Calculated band gap, ionisation energy and electron affinity of films that contain oxygen

The table lists the band gap, ionisation energy and electron affinity of 11 films that contain oxygen, calculated with r2SCAN in the unnamed plane-wave code. The crystal structures were relaxed beforehand with PBE.

| crystal | crystal structure | film | band gap (eV) | ionisation energy (eV) | electron affinity (eV) |
|---|---|---|---|---|---|
| YTaO4(001) | P2_1 | 16.1 Å | 2.96 | 3.68 | 0.716 |
| NaLaO2(110) | – | 8 Å, La at the surface | 2.18 | 3.48 | 1.292 |
| Sr2ZrHfO6(100) | I4/m | 5.8 Å | 4.15 | 5.50 | 1.349 |
| NaFeO2(11-20) | R-3m | 6.1 Å | 0.78 | 2.57 | 1.797 |
| RbLuSO(11-20) | R3m | 5.5 Å | 2.43 | 4.39 | 1.965 |
| MgTiO3(11-20) | R-3 | 5.1 Å | 3.56 | 7.12 | 3.563 |
| Mg2ZnCdO4(010) | Cm | 5.1 Å | 2.20 | 5.82 | 3.616 |
| MgZn3Cd2O6(100) | C2 | 5.1 Å | 1.65 | 5.69 | 4.034 |
| MgZnCdO3(11-20) | P3m1 | 9.4 Å | 1.21 | 5.25 | 4.040 |
| MgCd3O4(010) | Cm | 7.1 Å | 1.45 | 6.04 | 4.587 |
| GeO2(110) | rutile | 12.7 Å | 1.83 | 8.29 | 6.463 |

Crystals with a higher ionisation energy tend to have a larger electron affinity as well. MgTiO3(11-20) departs from this trend: its ionisation energy of 7.12 eV exceeds the 5.25 eV of MgZnCdO3(11-20), yet its electron affinity of 3.563 eV is smaller than the 4.040 eV of MgZnCdO3(11-20). Averaged over the 5 crystals that contain magnesium, the electron affinity is 3.968 eV. The remaining crystals average 2.264 eV.